## Table of crystals with the cubic perovskite structure with their computed lattice parameter a, elastic constant C12 and elastic constant C11

Let's start with the table. It holds the lattice parameter a, elastic constant C12 and elastic constant C11 of 17 crystals with the cubic perovskite structure, all computed with PET-MAD-S 1.6 in UPET.

```
crystal   a (Å)  C12 (GPa)  C11 (GPa)
SrGeO3   3.8064        115        333
BaMoO3   4.0400        104        290
SnPbO3   4.0796         99        300
MgSnO3   3.9797         92        349
SrZrO3   4.1434         71        332
SrHfO3   4.1155         69        363
MgAuF3   3.9375         68        166
AgHgH3   3.8704         68         49
CsHgF3   4.5863         42         90
LiPbH3   3.7532         24         95
CsCdCl3  5.2547         20         61
BaLiH3   3.9884         12         82
CsPbBr3  5.9372          8         44
LiPbBr3  5.8941          8         45
KGeI3    5.8942          5         45
CsPbI3   6.3471          5         37
KBaF3    4.6565          0        144
```

In general, a higher elastic constant C11 comes with a higher elastic constant C12 in this table, with some exceptions. One pair that breaks the pattern is KBaF3 and AgHgH3. The elastic constant C11 of KBaF3 is 144 GPa and that of AgHgH3 is 49 GPa, yet the elastic constant C12 of KBaF3, 0 GPa, is lower than the 68 GPa of AgHgH3. The same thing happens with SrHfO3 and BaMoO3. SrHfO3 has a higher elastic constant C11 than BaMoO3 (363 GPa versus 290 GPa), and still its elastic constant C12 is lower, 69 GPa compared with 104 GPa.